Crystals of space group P4/mmm that contain cobalt, calculated density and volume per atom

The table lists the density and volume per atom of 16 crystals of space group P4/mmm that contain cobalt, calculated with EAM in LAMMPS. The mean atomic mass is derived from the formula of each crystal and is not a calculated quantity.

| crystal | mean atomic mass (u) | density (g/cm³) | volume per atom (Å³) |
|---|---|---|---|
| CoNiPt4 | 149.66 | 18.4 | 13.52 |
| CoPd3 | 94.55 | 11.1 | 14.17 |
| TaCo6W | 89.80 | 12.1 | 12.29 |
| Fe2CoPd5 | 87.84 | 10.7 | 13.66 |
| Co9PdPt2 | 85.58 | 11.8 | 12.00 |
| CoAg | 83.40 | 9.7 | 14.30 |
| CoPd | 82.68 | 10.4 | 13.18 |
| Co2NiAg | 71.11 | 9.2 | 12.87 |
| Co3Pd | 70.80 | 9.6 | 12.22 |
| Fe2CoPd | 69.26 | 9.3 | 12.37 |
| Fe2Co2NiPd | 65.78 | 9.2 | 11.90 |
| CoNi6Pd | 64.69 | 9.4 | 11.49 |
| Fe8Co7Pd | 60.36 | 8.7 | 11.58 |
| Fe13Co3 | 56.42 | 8.1 | 11.59 |
| Al2CoNi | 42.90 | 6.2 | 11.52 |
| Al3CoNi2 | 42.88 | 6.2 | 11.49 |

In most cases, a larger volume per atom goes with a higher mean atomic mass. The tendency does not hold for CoAg and CoNiPt4. Although CoAg has the larger volume per atom, 14.30 Å³ compared with 13.52 Å³, its mean atomic mass of 83.40 u is lower than the 149.66 u of CoNiPt4. The tendency also fails for CoPd relative to TaCo6W. With a larger volume per atom of 13.18 Å³ compared with 12.29 Å³, CoPd nevertheless shows a lower mean atomic mass, 82.68 u against 89.80 u.